We report the calculated electron affinity and surface energy of 6 films with (100) faces that contain silicon. All values come from PBE runs in GPAW.

```
crystal         crystal structure    film  electron affinity (eV)  surface energy (J/m²)
CoMoSi(100)                  Pnma   6.0 Å                    4.61                    3.0
Si2SnC3(100)                 Imm2   6.5 Å                    4.70                    2.3
TiSiO4(100)                Pmn2_1   7.1 Å                    4.36                    1.6
Si5Ge2C(100)                  I-4   5.3 Å                    4.24                    1.0
Si2Ge2SnC(100)               Imm2   3.8 Å                    4.07                    0.8
MgSiO3(100)                  C2/m  18.9 Å                    3.25                    0.1
```

Crystals with a larger electron affinity tend to have a higher surface energy as well. The trend does not hold for Si2SnC3(100) and CoMoSi(100). Although the electron affinity of Si2SnC3(100) is larger (4.70 eV versus 4.61 eV), its surface energy, 2.3 J/m², is lower than that of CoMoSi(100), 3.0 J/m². With 4.70 eV, Si2SnC3(100) shows the largest electron affinity. MgSiO3(100) shows the smallest, with 3.25 eV.